Crystals that contain platinum compared by product of resistivity and mean free path, minimum optical phonon frequency and electron–phonon coupling constant

What this table holds is the product of resistivity and mean free path, minimum optical phonon frequency and electron–phonon coupling constant of 12 crystals that contain platinum. None of it is measured: every value comes from r2SCAN calculations run in the unnamed code.

```
crystal   structure  resistivity × mean free path (×10⁻¹⁶ Ω m²)  min. optical phonon at Γ (cm⁻¹)  electron–phonon coupling λ
PdPt3        I4/mmm                                         4.7                            104.1                       0.564
PdPt         P4/mmm                                         4.3                            145.1                       0.485
PtRh2          Immm                                         3.5                            125.9                       0.464
InPt3    Cu3Au type                                         9.6                             98.7                       0.431
PtRu2          Immm                                         6.1                            125.2                       0.410
AgPt3    Cu3Au type                                         7.0                            120.0                       0.407
PtRh         P4/nmm                                         4.6                             83.5                       0.402
AlCuPt         P3m1                                         8.3                             84.3                       0.389
ScPt3    Cu3Au type                                        10.3                            121.1                       0.334
LuPt3    Cu3Au type                                        10.1                            117.2                       0.316
YPt3     Cu3Au type                                        11.0                            118.3                       0.277
Al3Pt2        P-3m1                                        17.3                            112.3                       0.172
```

If you sort by product of resistivity and mean free path, the electron–phonon coupling constants tend to drop as you go, so a larger product of resistivity and mean free path mostly goes with a smaller electron–phonon coupling constant. An exception is InPt3: its product of resistivity and mean free path is larger than that of PtRh (9.6 ×10⁻¹⁶ Ω m² against 4.6 ×10⁻¹⁶ Ω m²), yet its electron–phonon coupling constant is larger (0.431 against 0.402). If you run down the column, PdPt3 has the largest electron–phonon coupling constant at 0.564, and Al3Pt2 has the smallest at 0.172.